Crystals of the Cu3Au type: density and lattice parameter a

VASP 6.6.1 calculations with PBE provided the density and lattice parameter a of the 8 crystals of the Cu3Au type in the table.

| crystal | density (g/cm³) | a (Å) |
|---|---|---|
| CsTl3 | 7.8 | 5.4081 |
| BaZn3 | 5.1 | 4.8111 |
| Mg3Te | 3.4 | 4.6158 |
| Tl3Mo | 12.6 | 4.5336 |
| Si3Te | 4.6 | 4.2354 |
| Ag3B | 9.0 | 3.9501 |
| Fe3I | 8.1 | 3.9278 |
| SmH3 | 6.4 | 3.4074 |

The density ranges from 3.4 g/cm³ for Mg3Te to 12.6 g/cm³ for Tl3Mo. The values show no systematic dependence of the lattice parameter a on the density.